Calculations with SevenNet-l3i5 in SevenNet give the mean nearest-neighbour distance, minimum optical phonon frequency and maximum zone-centre phonon frequency without LO shift of the 15 crystals of space group P6_3/mmc shown in the table.

| crystal | mean nearest-neighbour distance (Å) | min. optical phonon at Γ (cm⁻¹) | max. phonon at Γ, no LO shift (cm⁻¹) |
|---|---|---|---|
| LaAlAu | 2.882 | 43.43 | 227.1 |
| YGaPt2 | 2.732 | 34.74 | 162.3 |
| NaLiSe2 | 2.718 | 23.40 | 270.1 |
| LaRu3SiGe | 2.620 | −53.59 | 403.7 |
| TaCr2 | 2.567 | 75.00 | 339.9 |
| PdPtSi | 2.549 | −151.74 | 348.9 |
| NiPdGe | 2.498 | −52.46 | 254.9 |
| CoIrSi | 2.425 | −86.66 | 368.7 |
| MgNi2Si | 2.417 | 97.49 | 380.5 |
| Ti3InN2 | 2.245 | 49.14 | 568.0 |
| Ti3AlN2 | 2.212 | 61.45 | 570.5 |
| Ti3GaN2 | 2.204 | 62.59 | 593.0 |
| ScN | 2.152 | 241.62 | 430.1 |
| Zn4AlInO7 | 1.982 | 26.52 | 628.2 |
| NaLiO2 | 1.943 | −31.59 | 814.3 |

Of all entries, ScN has the highest minimum optical phonon frequency (241.62 cm⁻¹) and PdPtSi the lowest (−151.74 cm⁻¹). Within this set, the mean nearest-neighbour distance does not follow the minimum optical phonon frequency in any clear way. In the series Ti3AlN2 61.45 cm⁻¹, Ti3GaN2 62.59 cm⁻¹, Ti3InN2 49.14 cm⁻¹, one element moves down a group of the periodic table, but the minimum optical phonon frequency does not change in one direction throughout. The mean minimum optical phonon frequency is 103.70 cm⁻¹ over the 4 crystals that contain nitrogen and −6.86 cm⁻¹ over the rest.

Negative entries in the phonon table are to be read as imaginary frequencies. An imaginary frequency indicates that the structure, as given, is not stable.